Calculations with PBE in GPAW gave the formation energy, density and Fermi velocity of 10 crystals of space group P4/mmm, which are collected in the table.

```
crystal  formation energy (eV/atom)  density (g/cm³)  mean Fermi velocity (×10⁵ m/s)
Nb2Cu                        0.6335             7.60                             4.3
In3Ni                        0.0008             7.84                             7.3
Nb2SiN                      -0.1499             6.76                             5.4
TaVRu2                      -0.2670            12.17                             3.3
Cd2TeSe                     -0.3479             6.87                             4.4
Sc2ZnSi                     -0.4682             4.17                             2.9
NbIr                        -0.5364            14.81                             6.1
NaScPd2                     -0.5698             6.05                             5.5
TiGaRu2                     -0.5852             9.37                             3.8
ScAgSe2                     -0.9422             6.00                             5.1
```

A plot of the formation energy against the density for these crystals would show no clear trend. Averaged over the 3 crystals that contain scandium, the formation energy is -0.6601 eV/atom, against -0.1789 eV/atom for the remaining crystals. Among these crystals the formation energy is highest for Nb2Cu (0.6335 eV/atom) and lowest for ScAgSe2 (-0.9422 eV/atom).